For 7 crystals of space group Amm2 that contain molybdenum, the table gives lattice parameter c and volume per atom as calculated with EAM in LAMMPS. The column of mean atomic mass follows from the formula alone.

```
crystal    mean atomic mass (u)    c (Å)  volume per atom (Å³)
Ta3WMo2                   153.1  13.6916                 16.72
TaWMo                     153.6  13.5866                 16.42
Ta2WMo3                   138.9  13.5910                 16.37
TiTaMo4                   102.1  13.5552                 16.22
TaW3Mo2                   154.1  13.5106                 16.11
WMo                       139.9  13.4231                 15.83
Ta2Co3Mo3                 103.3   9.8232                 14.65
```

Ta3WMo2 shows the largest lattice parameter c here (13.6916 Å), Ta2Co3Mo3 the smallest (9.8232 Å). A tendency is clear: where the volume per atom is larger, the lattice parameter c is mostly larger too. Against the trend, the lattice parameter c of TaWMo (13.5866 Å) is smaller than that of Ta2WMo3 (13.5910 Å), even though the volume per atom of TaWMo is larger, 16.42 Å³ against 16.37 Å³.